The values in this table come from PBEsol calculations in VASP and cover the lattice parameter a and Drude plasma energy of 6 crystals of space group P2_1/m.

```
crystal  a (Å)  Drude plasma energy (eV)
TiMo      2.77                     5.339
TiW       2.74                     5.450
TaW       2.79                     7.542
NbW       2.78                     7.773
NbMo      2.79                     8.015
WMo       2.72                     8.081
```

WMo has the highest Drude plasma energy in the table, at 8.081 eV, and TiMo the lowest, at 5.339 eV. Sorting by Drude plasma energy leaves the lattice parameter a without a recognizable pattern.